The following table holds calculated bulk modulus, longitudinal speed of sound and Young's modulus for 11 crystals that contain palladium. The calculations used MEAM and were run in LAMMPS.

\begin{tabular}{lrrr}
\hline
crystal & bulk modulus (GPa) & longitudinal speed of sound (km/s) & Young's modulus (GPa) \\
\hline
Cu4Pd (I4/m) & 156 & 4.7 & 136.61 \\
FePd3 (Pmmn) & 171 & 4.6 & 126.66 \\
NiPd (P-3m1) & 186 & 5.1 & 174.94 \\
Ni3Pd2 (C2/m) & 187 & 5.2 & 173.65 \\
Ni3Pd (C2/m) & 187 & 5.4 & 196.78 \\
Ni4Pd (C2/m) & 187 & 5.5 & 202.73 \\
Ni2Pd (CdI2 type) & 187 & 5.3 & 191.72 \\
NiPd (P4/nmm) & 188 & 5.1 & 176.17 \\
Ni2Pd (Immm) & 188 & 5.3 & 186.17 \\
NiPd (P4mm) & 188 & 5.1 & 176.79 \\
Co5Pd3 (Pm) & 237 & 6.0 & 259.18 \\
\hline
\end{tabular}

- A higher longitudinal speed of sound is, for the most part, accompanied by a higher Young's modulus.
- Ni3Pd2 and NiPd (P4/nmm) depart from this pattern. The longitudinal speed of sound is higher for Ni3Pd2 (5.2 km/s) than for NiPd (P4/nmm) (5.1 km/s), yet the Young's modulus of Ni3Pd2, at 173.65 GPa, is lower than the 176.17 GPa found for NiPd (P4/nmm).
- Of the crystals in the table, Co5Pd3 has the highest longitudinal speed of sound, 6.0 km/s, and FePd3 the lowest longitudinal speed of sound, 4.6 km/s.